## Calculated volume per atom and density for crystals that contain silicon

What follows is a table of volume per atom and density for 10 crystals that contain silicon, all of it calculated with AM05 in SIESTA 5.4.2.

| crystal | structure | volume per atom (Å³) | density (g/cm³) |
|---|---|---|---|
| Si12GeSn | R3m | 21.408 | 2.9 |
| Si2Ge | I-4m2 | 21.227 | 3.4 |
| Si5Sn3 | Cm | 25.342 | 4.1 |
| Cd4SiS6 | Cc | 22.983 | 4.4 |
| ZrSiS | P4/nmm | 16.610 | 5.0 |
| ZrSi2GeO8 | Cmm2 | 9.542 | 5.0 |
| Zn4SiGeO8 | P3m1 | 10.980 | 5.3 |
| HfSi2GeO8 | Cmm2 | 9.466 | 6.4 |
| ZrHfTiSiO8 | I-4 | 10.163 | 6.4 |
| Ta2W2Si7Ge | Imm2 | 13.999 | 9.9 |

The highest density in the table belongs to Ta2W2Si7Ge, at 9.9 g/cm³, and the lowest to Si12GeSn, at 2.9 g/cm³. The volume per atom and the density largely move against each other: the larger the one, the lower the other, as a rule. The rule does not hold for Ta2W2Si7Ge compared with ZrSi2GeO8. Its volume per atom is larger (13.999 Å³ versus 9.542 Å³), but its density is higher (9.9 g/cm³ versus 5.0 g/cm³). Why is Ta2W2Si7Ge denser than ZrSi2GeO8 when its volume per atom is larger? Its atoms are heavier on average, 83.23 u compared with 29.00 u. Density is simply the mean atomic mass divided by the volume per atom, and here the mass wins. A further case is Si5Sn3 compared with Si12GeSn. Here Si5Sn3 has the larger volume per atom (25.342 Å³, against 21.408 Å³ for Si12GeSn), and still its density of 4.1 g/cm³ is higher than the 2.9 g/cm³ I obtained for Si12GeSn. Although Si5Sn3 has more volume per atom than Si12GeSn, it ends up denser. Its atoms average 62.07 u, while those of Si12GeSn average 37.74 u, and with density defined as mean atomic mass over volume per atom, this mass difference is what decides the matter.